Listed below are the minimum optical phonon frequency and elastic constant C12 of 10 crystals of three elements, each of them calculated at the PET-OMat-S level with UPET.

```
crystal	min. optical phonon at Γ (cm⁻¹)	C12 (GPa)
FeNi6Pt (P4/mmm)	115.7	158
AlPtW6 (P-4m2)	58.5	155
CoNiRu (P3m1)	115.6	143
NiRu3Si8 (R-3m)	59.6	132
InCuAu2 (I4/mmm)	55.8	100
HfPbH6 (R-3m)	-37.8	75
AgAu2Sn (P-6m2)	69.4	73
YFeTe3 (cubic perovskite)	-119.7	44
ZnGeTe2 (P4/mmm)	-72.6	33
In4AuSb5 (R3m)	14.8	32
```

On the whole, crystals with a higher elastic constant C12 also tend to have a higher minimum optical phonon frequency, although the tendency is not without exceptions. AlPtW6 runs against this tendency: its elastic constant C12 of 155 GPa is higher than that of AgAu2Sn (73 GPa), yet its minimum optical phonon frequency, 58.5 cm⁻¹, is lower than the 69.4 cm⁻¹ found for AgAu2Sn. Of all the crystals listed, FeNi6Pt shows the highest elastic constant C12 (158 GPa), while the lowest elastic constant C12 belongs to In4AuSb5 (32 GPa). The mean elastic constant C12 is 144 GPa among the 3 crystals that contain nickel and 73 GPa among those that do not. Where the table of phonon frequencies contains a negative value, this stands for an imaginary frequency. A structure with such a mode is not stable in the form in which it was calculated.